Net spin moment per atom and formation energy across crystals that contain iron

For this table we took 13 crystals that contain iron and ran PBEsol calculations in Quantum ESPRESSO to get their net spin moment per atom and formation energy. The mean atomic mass was simply worked out from each formula and was not part of the calculated results.

```
crystal      structure  net moment per atom (μB)  formation energy (eV/atom)  mean atomic mass (u)
Mn3Fe5           Im-3m                      1.70                      0.0890                 55.50
Mn2Fe3Co3         Pmmm                      2.04                      0.0717                 56.78
FeNiPdPt           R3m                      1.02                     -0.0270                104.01
FeCo2Pt           Pmm2                      1.60                     -0.0336                 92.20
FeCoPt            I4mm                      1.59                     -0.0586                103.29
Fe3CoNi5Pt3       Pmmm                      1.27                     -0.1258                 92.10
Fe2Ni2PdPt3       Pmmm                      1.19                     -0.1701                115.09
FeNiPt2           Cmmm                      0.00                     -0.1719                126.17
AlFeCo2        Heusler                      1.24                     -0.3554                 50.17
TlFeNiS2         I-4m2                      0.42                     -0.4075                 76.61
FeCoSi2           P2_1                      0.25                     -0.6548                 42.74
Li2FeS3           C2/m                      0.33                     -0.8375                 27.65
Y2Fe2S3O3        P-4m2                      0.43                     -1.5919                 43.37
```

On the whole, formation energy and net spin moment per atom moved together here. Where the formation energy was higher, the net spin moment per atom was mostly larger. Take FeNiPt2 and Y2Fe2S3O3. FeNiPt2 had a higher formation energy (-0.1719 eV/atom vs. -1.5919 eV/atom) but a smaller net spin moment per atom (0.00 μB vs. 0.43 μB), which went against the trend.

We saw the same thing again with FeNiPdPt and Fe3CoNi5Pt3. Of the two, FeNiPdPt had the higher formation energy (-0.0270 eV/atom versus -0.1258 eV/atom), and still it had the smaller net spin moment per atom, 1.02 μB versus 1.27 μB. For Fe2Ni2PdPt3 and FeNiPt2 the formation energy was practically the same (-0.1701 eV/atom and -0.1719 eV/atom), while the net spin moment per atom was not, with 1.19 μB for Fe2Ni2PdPt3 and 0.00 μB for FeNiPt2. The largest net spin moment per atom in the table belonged to Mn2Fe3Co3 (2.04 μB), and the smallest net spin moment per atom belonged to FeNiPt2 (0.00 μB). Averaged over the 3 crystals that contain sulfur, the net spin moment per atom came to 0.39 μB, and over the rest to 1.19 μB.